## Computed elastic constant C11, bulk modulus and density of crystals of space group R-3

Here we have 9 crystals of space group R-3. Their elastic constant C11, bulk modulus and density were computed with SevenNet-0, using SevenNet.

| crystal | C11 (GPa) | bulk modulus (GPa) | density (g/cm³) |
|---|---|---|---|
| MgCuO3 | 213.78 | 136.32 | 4.5 |
| Li2TaNbO6 | 227.05 | 126.14 | 5.8 |
| La2TiPbO6 | 194.49 | 97.37 | 6.8 |
| La2ZrPbO6 | 182.96 | 89.47 | 6.6 |
| La2YAlO6 | 235.60 | 132.10 | 6.1 |
| MgTiO3 | 285.39 | 158.89 | 3.8 |
| GePbB2O6 | 253.00 | 115.99 | 5.8 |
| Ga2O3 | 322.58 | 158.02 | 5.9 |
| MgSiO3 | 409.96 | 181.77 | 3.7 |

For most of these crystals, a higher bulk modulus goes along with a lower density. Look at La2YAlO6 and GePbB2O6 to see that the rule is not strict: La2YAlO6 has a higher bulk modulus (132.10 GPa against 115.99 GPa), but a higher density (6.1 g/cm³ against 5.8 g/cm³). The highest density in the table belongs to La2TiPbO6 (6.8 g/cm³), the lowest to MgSiO3 (3.7 g/cm³). If we split the table, the 3 crystals that contain magnesium average 4.0 g/cm³ in density, the remaining ones 6.2 g/cm³. MgTiO3 and Ga2O3 have nearly the same bulk modulus (158.89 GPa and 158.02 GPa), but clearly different densities: 3.8 g/cm³ against 5.9 g/cm³.